Table of shear modulus, elastic constant C12 and formation energy across crystals that contain selenium

The following table gives calculated shear modulus, elastic constant C12 and formation energy for 9 crystals that contain selenium. The calculations used optB88-vdW and were carried out in SIESTA 5.4.2.

| crystal | shear modulus (GPa) | C12 (GPa) | formation energy (eV/atom) |
|---|---|---|---|
| Mg2InAgSe4 (I-42m) | 13.09 | 44.91 | −0.872 |
| TaPtSe4 (P-3m1) | 23.56 | 36.38 | −0.538 |
| CdPSe3 (R-3) | 16.31 | 29.94 | −0.306 |
| ZrSeS (P3m1) | 25.05 | 26.65 | −1.677 |
| HfSeS (P3m1) | 26.55 | 26.10 | −1.661 |
| Al2SeS (R3m) | 17.92 | 25.28 | −1.037 |
| Ge2SeS (R-3m) | 42.88 | 23.67 | −0.372 |
| Ga3InSe2S2 (P3m1) | 16.97 | 23.64 | −0.671 |
| In2SeS (R3m) | 15.85 | 21.77 | −0.629 |

No clear trend links elastic constant C12 to shear modulus in this set of crystals. Splitting the table by whether the crystals contain sulfur gives a mean elastic constant C12 of 24.52 GPa for those 6 crystals and 37.08 GPa for the rest.